# Lattice parameter a and density in crystals of space group Immm

I ran TPSS calculations in VASP for 6 crystals of space group Immm, and the table collects the resulting lattice parameter a and density. The mean atomic mass in the table follows from the formula alone, not from any calculation.

```
crystal    a (Å)  mean atomic mass (u)  density (g/cm³)
Sr2PdS3   4.0573                  63.0            4.337
Mg6SiGe2  4.5220                  35.5            2.706
Sr2PdSe3  4.1894                  86.4            5.243
Sn5SeS4   4.1422                  80.1            5.287
Sr2PdO3   3.5418                  54.9            5.982
Mg6SiSn2  4.7111                  45.7            3.086
```

The density and the lattice parameter a largely move against each other: the higher the one, the smaller the other, as a rule. The rule does not hold for Sr2PdSe3 compared with Sr2PdS3. Its density is higher (5.243 g/cm³ versus 4.337 g/cm³), but its lattice parameter a is larger (4.1894 Å versus 4.0573 Å). Splitting the table in two, I get a mean lattice parameter a of 3.9295 Å for the 3 crystals that contain palladium and of 4.4584 Å for the rest. Mg6SiSn2 has the largest lattice parameter a here (4.7111 Å), while Sr2PdO3 sits at the other end with 3.5418 Å. Consider Sr2PdO3 3.5418 Å, Sr2PdS3 4.0573 Å, Sr2PdSe3 4.1894 Å. Each step swaps one element for the next one down its group, and each step brings a rise in lattice parameter a.